Crystals of space group Pnnm compared by formation energy, volume per atom and maximum atomic spin moment

This table covers 8 crystals of space group Pnnm. Its columns hold the formation energy, volume per atom and maximum atomic spin moment, which we obtain from PBE calculations in VASP.

| crystal | formation energy (eV/atom) | volume per atom (Å³) | max. spin moment of an atom (μB) |
|---|---|---|---|
| LuFe4Ge2 | -0.313 | 14.47 | 2.2 |
| Sr2MnGe3 | -0.366 | 24.55 | 3.7 |
| Sr2MnSi3 | -0.261 | 22.92 | 3.6 |
| Ca2GaNiGe2 | -0.461 | 20.97 | 0.0 |
| VCrIrC2 | 0.185 | 10.07 | 0.0 |
| Sr2NiGe3 | -0.459 | 24.43 | 0.0 |
| Cr2RuBC | -0.042 | 9.61 | 0.0 |
| YFe2Co2Ge2 | -0.364 | 14.52 | 2.3 |

Where the formation energy is higher, the volume per atom tends to be smaller. Compare Sr2MnGe3 and Ca2GaNiGe2. The formation energy of Sr2MnGe3 is higher, -0.366 eV/atom against -0.461 eV/atom, but its volume per atom is larger: 24.55 Å³ against 20.97 Å³. Sr2MnGe3 and YFe2Co2Ge2 have nearly the same formation energy, -0.366 eV/atom and -0.364 eV/atom, yet their volume per atom differs clearly: 24.55 Å³ against 14.52 Å³. If we take the 5 crystals that contain germanium, their formation energy averages -0.393 eV/atom. The rest average -0.039 eV/atom. Calculations of this kind do not tell us whether all of these crystals can be made. Some of them exist only on paper.